This table collects mean nearest-neighbour distance and product of resistivity and mean free path for 11 crystals that contain calcium, all obtained from PBEsol calculations in VASP 6.6.1.

```
crystal     structure  mean nearest-neighbour distance (Å)  resistivity × mean free path (×10⁻¹⁶ Ω m²)
CaPd        CsCl type                                 3.01                                       16.26
CaNi2P2        I4/mmm                                 2.40                                       11.99
Sr2CaHg3        P-3m1                                 3.30                                       14.26
CaNi2     cubic Laves                                 2.64                                       11.76
CaPt5          P6/mmm                                 2.73                                       11.63
CaHg        CsCl type                                 3.22                                       10.60
CaPd2Ge2       I4/mmm                                 2.64                                       10.99
CaGe2Sn2        P-3m1                                 2.84                                       22.57
CaGe2            R-3m                                 2.71                                       52.43
CaFe2P2        I4/mmm                                 2.35                                       16.69
SrCa2Hg3        P-3m1                                 3.22                                       13.72
```

For these crystals, the mean nearest-neighbour distance is not a useful indicator of the product of resistivity and mean free path.